Calculated mean nearest-neighbour distance and static permittivity are given below for 11 crystals of three elements. All values were obtained with r2SCAN using the unnamed code.

| crystal | structure | mean nearest-neighbour distance (Å) | static relative permittivity |
|---|---|---|---|
| RbReO4 | I4_1/a | 1.93 | 4.84 |
| Si2SnO6 | C2 | 1.65 | 5.50 |
| Zn6SeS5 | P31m | 2.34 | 8.58 |
| Zn6Se5S | P31m | 2.40 | 9.15 |
| ZnBeTe2 | P-4m2 | 2.52 | 9.44 |
| Zn3BeTe4 | P-43m | 2.54 | 9.98 |
| AlIn3P4 | P-43m | 2.45 | 11.71 |
| YNbO4 | I4_1/a | 1.95 | 18.62 |
| Pb2SO5 | C2/m | 1.79 | 24.67 |
| ThTi2O6 | C2/m | 1.94 | 31.03 |
| ScNbO4 | I4_1/a | 1.93 | 32.81 |

The mean nearest-neighbour distance and the static permittivity do not appear to be related in any consistent way here. In terms of mean nearest-neighbour distance, Zn3BeTe4 comes top with 2.54 Å and Si2SnO6 bottom with 1.65 Å.